**Calculated mean nearest-neighbour distances for crystals that contain germanium**

The table lists the mean nearest-neighbour distances of 11 crystals that contain germanium, calculated with PBE in VASP 6.6.1. The formula alone fixes the mean atomic mass, so it is not a calculated result.

| crystal | mean nearest-neighbour distance (Å) | mean atomic mass (u) |
|---|---|---|
| Ta3NbGe4 (Pmmm) | 2.6220 | 116 |
| NiPt3Si2Ge2 (Pm) | 2.4268 | 106 |
| Ba3Cd3SiGe2 (R32) | 2.9964 | 103 |
| Gd2MgGe2 (P4/mbm) | 2.7974 | 97 |
| HfTiGe2 (Pmmn) | 2.6684 | 93 |
| Si5Ge2Sn (Amm2) | 2.4246 | 51 |
| Ge3SnO4 (Cmmm) | 2.3991 | 50 |
| Si6GeSn (Amm2) | 2.4186 | 45 |
| Li2CuGe (F-43m) | 2.5857 | 38 |
| Ti3GeO8 (P4/mmm) | 2.0903 | 29 |
| SiGeO4 (C2) | 1.6573 | 27 |

The mean nearest-neighbour distance peaks at 2.9964 Å for Ba3Cd3SiGe2 and bottoms out at 1.6573 Å for SiGeO4. Crystals with a larger mean nearest-neighbour distance mostly have a higher mean atomic mass as well. HfTiGe2 and NiPt3Si2Ge2 go against this tendency: HfTiGe2 has the larger mean nearest-neighbour distance (2.6684 Å against 2.4268 Å), yet its mean atomic mass is lower (93 u against 106 u). Likewise, Ba3Cd3SiGe2 shows a larger mean nearest-neighbour distance than Ta3NbGe4 (2.9964 Å versus 2.6220 Å) and still has a mean atomic mass (103 u) that is lower than that of Ta3NbGe4 (116 u).